Below you will find 6 crystals of space group I-42d that contain phosphorus, each with its band gap and mean nearest-neighbour distance as calculated in VASP with GAM.

```
crystal	band gap (eV)	mean nearest-neighbour distance (Å)
NaPN2	4.88	1.8383
CuPN2	2.22	1.7821
AgPN2	2.15	1.8558
MgSiP2	1.84	2.3162
ZnGeP2	1.61	2.3563
MgPbP2	0.66	2.5772
```

Of the crystals in the table, MgPbP2 has the largest mean nearest-neighbour distance (2.5772 Å) and CuPN2 the smallest mean nearest-neighbour distance (1.7821 Å). The mean nearest-neighbour distance and the band gap mostly move in opposite directions here, with a larger mean nearest-neighbour distance usually meaning a smaller band gap. The tendency does not hold for NaPN2 and CuPN2. Although NaPN2 has a larger mean nearest-neighbour distance (1.8383 Å against 1.7821 Å), its band gap (4.88 eV) is larger than that of CuPN2 (2.22 eV).